**Screening of films that contain lead by surface energy, ionisation energy and band gap**

We ran PBE calculations in Quantum ESPRESSO 7.5 for 7 films that contain lead. The table gives the resulting surface energy, ionisation energy and band gap for each of them.

\begin{tabular}{lrrrrr}
\hline
crystal & crystal structure & film & surface energy (J/m²) & ionisation energy (eV) & band gap (eV) \\
\hline
CaPbB4C4(100) & I422 & 8.1 Å & 1.89 & 4.52 & 0.52 \\
Pb3TeSe2(010) & C2/m & 13.4 Å & 0.25 & 4.72 & 0.73 \\
PbS(001) & rock salt & 15.0 Å & 0.20 & 4.41 & 0.87 \\
Sn2Pb3S5(010) & C2/m & 8.4 Å & 0.19 & 4.52 & 1.15 \\
Si5PbC6(10-10) & P31m & 9.6 Å & 2.30 & 5.84 & 1.52 \\
ZrTiPb2O6(010) & Amm2 & 16.1 Å & 0.61 & 5.30 & 2.50 \\
PbAs2O6(11-20) & P-31m & 5.0 Å & 0.35 & 6.80 & 3.29 \\
\hline
\end{tabular}

- The band gap and the ionisation energy follow each other fairly well. A larger band gap usually means a higher ionisation energy.
- An exception to this trend shows up with PbS(001) and CaPbB4C4(100). Although PbS(001) has the larger band gap of the two (0.87 eV against 0.52 eV), its ionisation energy is lower, at 4.41 eV against 4.52 eV.
- The ionisation energy spans from 4.41 eV for PbS(001) up to 6.80 eV for PbAs2O6(11-20).